Calculated c-axis Drude plasma energy and transverse speed of sound for crystals that contain yttrium

This table gives calculated values of the c-axis Drude plasma energy and transverse speed of sound for 6 crystals that contain yttrium. All calculations were carried out with PBEsol in VASP 6.6.1.

```
crystal	c-axis Drude plasma energy (eV)	transverse speed of sound (km/s)
YTiGa (P4/nmm)	2.194	2.60
Y3Mg2In (P-3m1)	2.516	2.53
Y3Zn2Au (P4/mmm)	2.936	2.19
Y2Sc2O (P4/mmm)	3.638	3.21
YNi2P2 (I4/mmm)	4.557	3.79
YC2 (P6/mmm)	6.972	4.35
```

The transverse speed of sound ranges from 2.19 km/s for Y3Zn2Au to 4.35 km/s for YC2. If the crystals are compared in pairs, the one with the higher c-axis Drude plasma energy usually also has the higher transverse speed of sound. The trend does not hold everywhere. Compare Y3Zn2Au and YTiGa, with a c-axis Drude plasma energy of 2.936 eV and 2.194 eV respectively. Although Y3Zn2Au has the higher c-axis Drude plasma energy, its transverse speed of sound of 2.19 km/s is lower than the 2.60 km/s found for YTiGa.